For 19 crystals that contain zinc, the minimum direct gap and effective electron mass given below were calculated with PBE using SIESTA. The structures used here had first been relaxed with PBEsol. The formula alone fixes the mean atomic mass, so this column is not a calculated result.

| crystal | structure | minimum direct gap (eV) | mean atomic mass (u) | electron mass (mₑ) |
|---|---|---|---|---|
| Mg6ZnO7 | C2/m | 4.1 | 23 | 0.33 |
| MgZnSn2O6 | R3 | 2.2 | 42 | 0.24 |
| Ta2ZnCdO7 | Imma | 2.3 | 59 | 0.31 |
| Zn6Te2SeS3 | P3m1 | 0.6 | 69 | 0.14 |
| ZnCdSiGeO6 | R3 | 2.5 | 37 | 0.27 |
| Zn2Ga2CdO6 | R3m | 0.3 | 44 | 0.15 |
| MgZn2CdSe4 | Amm2 | 1.5 | 73 | 0.13 |
| Zn3CdO4 | Cm | 0.5 | 47 | 0.11 |
| Zn4CdS5 | R3m | 1.9 | 53 | 0.17 |
| ZnGa4CdO8 | F-43m | 2.1 | 42 | 0.22 |
| MgZnGa4O8 | F-43m | 3.1 | 35 | 0.26 |
| ZnS | P3m1 | 2.6 | 49 | 0.18 |
| NbZn2BiN4 | Pm | 1.1 | 61 | 0.63 |
| Zn5CdTe5Se | P3m1 | 0.7 | 96 | 0.11 |
| MgZn5O6 | R3 | 1.4 | 37 | 0.20 |
| Ca3ZnF8 | Cmmm | 6.0 | 28 | 0.59 |
| ZnBe3O4 | Amm2 | 3.7 | 20 | 0.45 |
| MgSc4ZnO8 | F-43m | 3.7 | 28 | 0.58 |
| Cs3ZnCl5 | I4/mcm | 4.7 | 71 | 0.42 |

- The effective electron mass and the minimum direct gap tend to rise together: a larger effective electron mass usually means a larger minimum direct gap.
- The tendency does not hold for NbZn2BiN4 and MgZnGa4O8. Although NbZn2BiN4 has the larger effective electron mass, 0.63 mₑ compared with 0.26 mₑ, its minimum direct gap of 1.1 eV is smaller than the 3.1 eV of MgZnGa4O8.
- Averaged over the 3 crystals that contain selenium, the effective electron mass is 0.13 mₑ. For the remaining crystals the mean is 0.32 mₑ.
- Although the effective electron mass of Ca3ZnF8 (0.59 mₑ) is close to that of MgSc4ZnO8 (0.58 mₑ), their minimum direct gaps differ clearly: 6.0 eV against 3.7 eV.